### Data set of longitudinal speeds of sound for crystals that contain zirconium

The longitudinal speeds of sound given here for 8 crystals that contain zirconium were obtained by calculation, using PET-OMat-S as implemented in UPET 0.3.1. The mean atomic mass needs no calculation. It is given by the formula of each crystal.

| crystal | structure | mean atomic mass (u) | longitudinal speed of sound (km/s) |
|---|---|---|---|
| ZrMoTe8 | P422 | 120.8 | 2.8 |
| ZrTi2N3 | Cmmm | 38.2 | 8.5 |
| Zr5AuSn3 | P6_3/mcm | 112.1 | 4.7 |
| ZrHfCN | Pm | 73.9 | 6.7 |
| Zr2Hf4CN5 | Cm | 81.5 | 6.2 |
| ZrO2 | Pca2_1 | 41.1 | 7.4 |
| Zr2Nb2MoC5 | R-3m | 52.4 | 8.0 |
| Zr6HfRuN8 | P2/m | 58.7 | 7.0 |

Looking at the mean atomic mass and the longitudinal speed of sound side by side, one tends to fall as the other rises. Not every pair follows the trend. Zr2Nb2MoC5, whose mean atomic mass is higher than that of ZrO2 (52.4 u versus 41.1 u), has a longitudinal speed of sound of 8.0 km/s, which is higher than the 7.4 km/s found for ZrO2. Of all crystals in the table, ZrTi2N3 has the highest longitudinal speed of sound (8.5 km/s) and ZrMoTe8 the lowest (2.8 km/s). The calculations say nothing about whether all of these crystals can be made, and a few of them exist only on paper.